For 8 crystals of space group P6_3/mmc, the minimum direct gap, elastic constant C33, bulk modulus and volume per atom were calculated with PBEsol using VASP, and the results are given below.

```
crystal	minimum direct gap (eV)	C33 (GPa)	bulk modulus (GPa)	volume per atom (Å³)
SrHCl	3.427	48.5	38.4	19.3
K3Mo2ClO7	3.317	83.8	27.9	18.2
YAgO2	2.855	268.4	117.3	16.1
Cs2Se	2.022	22.2	16.3	39.7
Cs2Te	1.737	20.8	13.6	46.2
LiNbS2	1.629	135.8	88.3	15.4
MoN2	1.305	995.5	354.3	9.3
GaCuS2	0.542	294.4	77.0	19.0
```

A larger volume per atom generally went together with a lower bulk modulus. SrHCl was an exception when compared with K3Mo2ClO7. Its volume per atom was larger, 19.3 Å³ against 18.2 Å³, and yet its bulk modulus was higher, 38.4 GPa against 27.9 GPa. The calculated bulk modulus was highest for MoN2 (354.3 GPa) and lowest for Cs2Te (13.6 GPa).